**A look at band gaps across crystals that contain gallium**

We calculated band gaps for 12 crystals that contain gallium with LDA, using ABINIT 10.8.3, and put the results in the table below. The structures themselves were relaxed beforehand with r2SCAN. The mean atomic mass follows directly from the chemical formula, so no calculation was needed for it. Calculations like these don't tell us whether all of these crystals can actually be made. Some of them exist only on paper.

```
crystal                mean atomic mass (u)  band gap (eV)
HfGaAu (half-Heusler)                   148          0.594
Ga2InSbAs2 (Imm2)                        88          0.000
Ga3In2Sb3P2 (Imm2)                       87          0.000
Ga5Sb3P2 (Imm2)                          78          0.000
AlGaIn2P4 (Pm)                           56          0.972
AlGaIn2AsN3 (P3m1)                       55          0.000
KGaSeO (Pmm2)                            51          0.000
Li2GaBiO4 (P-3m1)                        45          0.904
Nb2GaInO8 (P2)                           42          3.094
ScAl2GaP4 (Pm)                           37          1.377
Sc2AlGaO6 (Cm)                           28          2.717
GaInH6N2F6 (Cm)                          21          4.697
```

Crystals with a larger band gap mostly have a lower mean atomic mass. It doesn't hold for HfGaAu compared with Ga5Sb3P2. Its band gap is larger (0.594 eV against 0.000 eV), yet its mean atomic mass, at 148 u, is higher than that of Ga5Sb3P2, at 78 u. Of the crystals listed, 3 contain antimony. Their band gap averages 0.000 eV, against 1.595 eV for the remaining ones.